### Calculated effective hole mass, band gap and effective electron mass of crystals of two elements

Below are 10 crystals of two elements with their effective hole mass, band gap and effective electron mass. The values come from calculations with GLLB-SC, run in GPAW. The geometries used here were relaxed with another method, HSE06. The column for mean atomic mass follows directly from each formula.

```
crystal    structure  hole mass (mₑ)  band gap (eV)  mean atomic mass (u)  electron mass (mₑ)
BeO         P4_2/mnm            1.31         11.025                    13                0.59
CaO        rock salt            1.12          7.310                    28                0.63
Nb2O5           C2/m            2.38          4.669                    38                0.77
GaN      zinc blende            0.41          3.005                    42                0.18
CaSe       CsCl type            0.38          2.310                    60                0.47
SnS2           Fd-3m            0.94          2.506                    61                0.46
In2S3           R-3c            0.77          1.591                    65                0.11
BaO        rock salt            0.96          4.570                    77                0.53
SrSe       CsCl type            0.43          3.251                    83                0.42
BaSe       CsCl type            0.43          3.025                   108                0.37
```

The effective hole mass ranges from 0.38 mₑ for CaSe to 2.38 mₑ for Nb2O5. The effective electron mass and the effective hole mass tend to rise together. A larger effective electron mass mostly goes with a larger effective hole mass. The tendency does not hold for CaSe and In2S3. The effective electron mass of CaSe is larger (0.47 mₑ, against 0.11 mₑ for In2S3). Its effective hole mass is smaller (0.38 mₑ, against 0.77 mₑ). The mean effective hole mass is 1.44 mₑ for the crystals that contain oxygen. There are 4 of them. The mean for all other crystals is 0.56 mₑ.